Data memo: change in volume per atom and distance to the site's neighbours of point defects in crystals that contain lead

Calculations with MACE-MPA-0 in MACE 0.3.16 gave the change in volume per atom and distance to the site's neighbours shown below for 13 point defects in crystals that contain lead.

| crystal | crystal structure | defect | change in volume (%) | mean distance to neighbours (Å) |
|---|---|---|---|---|
| SiPbB2O6 | R-3 | In-doped, cell of 40 atoms | -2.41 | 2.468 |
| Pb5Te4Se | I4/mmm | 20% Sb | -1.85 | 3.178 |
| CaCdPb | P-62m | 11.1% Sc | -1.59 | 3.621 |
| Pb4SeS3 | R-3m | P-doped, cell of 32 atoms | -0.12 | 2.944 |
| Sc2SnPbO6 | R3 | Mn-doped, cell of 30 atoms | 0.12 | 2.253 |
| SrNb2PbO6 | P4/mmm | N-doped, cell of 30 atoms | 0.15 | 2.090 |
| Pb3SeS2 | I4/mmm | Cl-doped, cell of 30 atoms | 0.27 | 3.151 |
| SnPbTe2 | R-3m | 25% Tl | 0.33 | 3.269 |
| BaHf2PbO6 | Pmm2 | 8.33% N | 0.66 | 2.142 |
| CdPb3S4 | Pmmm | 8.33% Sb | 0.68 | 2.865 |
| Ti2PbC | P6_3/mmc | Mg-doped, cell of 32 atoms | 0.68 | 2.280 |
| PbF2 | Immm | Ga-doped, +1.6% biaxial strain in the (110) plane, cell of 24 atoms | 1.22 | 2.520 |
| MgPb2SeS2 | Immm | Sb-doped, cell of 30 atoms | 1.94 | 2.863 |

The data give no clear link between the distance to the site's neighbours and the change in volume per atom. The distance to the site's neighbours of Pb5Te4Se with 20% Sb, 3.178 Å, is close to that of Cl-doped Pb3SeS2, 3.151 Å. Their changes in volume per atom differ clearly: -1.85 % against 0.27 %.